Crystals that contain cadmium: density, bulk modulus, Poisson's ratio and mean nearest-neighbour distance

For this exercise we computed the density, bulk modulus, Poisson's ratio and mean nearest-neighbour distance of 15 crystals that contain cadmium with SevenNet-l3i5+D3(BJ), using SevenNet 0.13.0, and collected the results in the following table.

```
crystal,density (g/cm³),bulk modulus (GPa),Poisson's ratio,mean nearest-neighbour distance (Å)
MgCdCl4 (C2/m),3.27,21,0.274,2.538
CdGeCl6 (R3),3.29,14,0.289,2.361
Cs3CdCl5 (I4/mcm),3.56,12,0.273,2.927
MgCdH4O4 (C2/m),3.76,59,0.268,1.219
Mg3ZnCd2Se3S3 (P31m),3.94,55,0.374,2.451
Mg3Cd3Se5S (P3m1),4.32,50,0.370,2.566
ZnCdC2O6 (R32),4.65,108,0.342,1.480
Mg3Cd3Se2S4 (Cm),4.91,74,0.296,2.634
Be3Cd3Se5S (P3m1),5.03,58,0.397,2.326
CdSe (wurtzite),5.52,49,0.389,2.652
InCdAgSe3 (Cm),5.63,49,0.395,2.604
ZnCd3Te2Se2 (P3m1),5.63,46,0.378,2.656
CdHgS2 (P3m1),6.09,57,0.399,2.550
Cd4SiGeO8 (P2/m),7.03,173,0.357,1.993
CdGeO3 (R-3c),7.29,192,0.349,1.987
```

The bulk modulus ranges from 12 GPa for Cs3CdCl5 up to 192 GPa for CdGeO3. If you plot the bulk modulus against the mean nearest-neighbour distance, most points follow a falling trend, so a larger mean nearest-neighbour distance usually means a lower bulk modulus. Not every pair follows the trend. Compare Mg3Cd3Se2S4 and CdGeCl6: the mean nearest-neighbour distance is 2.634 Å for Mg3Cd3Se2S4 and 2.361 Å for CdGeCl6, while the bulk modulus is 74 GPa and 14 GPa, so here the bulk modulus is higher for the crystal whose mean nearest-neighbour distance is larger. If we split the table into the 4 crystals that contain oxygen and the remaining ones, the mean bulk modulus is 133 GPa for the first group and 44 GPa for the second.